Calculations with WC in SIESTA provided the ionisation energy, mean nearest-neighbour distance and surface energy of the 13 films that contain oxygen collected in the following table.

| crystal | crystal structure | film | ionisation energy (eV) | mean nearest-neighbour distance (Å) | surface energy (J/m²) |
|---|---|---|---|---|---|
| BaO(001) | rock salt | 5.5 Å | 2.4 | 2.47 | 0.441 |
| BaSrO2(110) | P4/mmm | 10.9 Å | 2.5 | 2.53 | 0.482 |
| Ba2SnO4(001) | I4/mmm | 20.2 Å | 3.5 | 2.25 | 0.631 |
| YScO3(010) | P2_1/m | 7.5 Å | 4.6 | 2.07 | 1.314 |
| La4Y2O9(001) | C2/m | 8.8 Å | 4.8 | 2.29 | 0.735 |
| LaOF(11-20) | R-3m | 4.0 Å | 4.9 | 2.29 | 0.880 |
| CaO2(010) | C2/c | 3.5 Å | 5.1 | 1.74 | 1.115 |
| Cd2Ag3BiO6(010) | C2/m | 5.1 Å | 5.2 | 2.09 | 0.662 |
| LiCuO2(100) | C2/m | 12.5 Å | 5.9 | 1.90 | 0.449 |
| LiAlO2(001) | P4_12_12 | 4.7 Å | 6.1 | 1.76 | 1.844 |
| YVO4(110) | I4_1/amd | 5.0 Å | 7.3 | 1.80 | 0.842 |
| TiO2(100) | rutile | 13.9 Å | 7.5 | 1.87 | 0.889 |
| NbBO4(110) | I4_1/amd | 4.4 Å | 7.7 | 1.59 | 1.574 |

In general, the surface energy tends to be lower where the mean nearest-neighbour distance is larger. A counterexample is provided by LaOF(11-20) and LiCuO2(100). With a mean nearest-neighbour distance of 2.29 Å, LaOF(11-20) exceeds the 1.90 Å of LiCuO2(100) in this respect, yet its surface energy is higher: 0.880 J/m², as opposed to 0.449 J/m² for LiCuO2(100). The highest surface energy in the table belongs to LiAlO2(001), with 1.844 J/m². The lowest surface energy is that of BaO(001), with 0.441 J/m².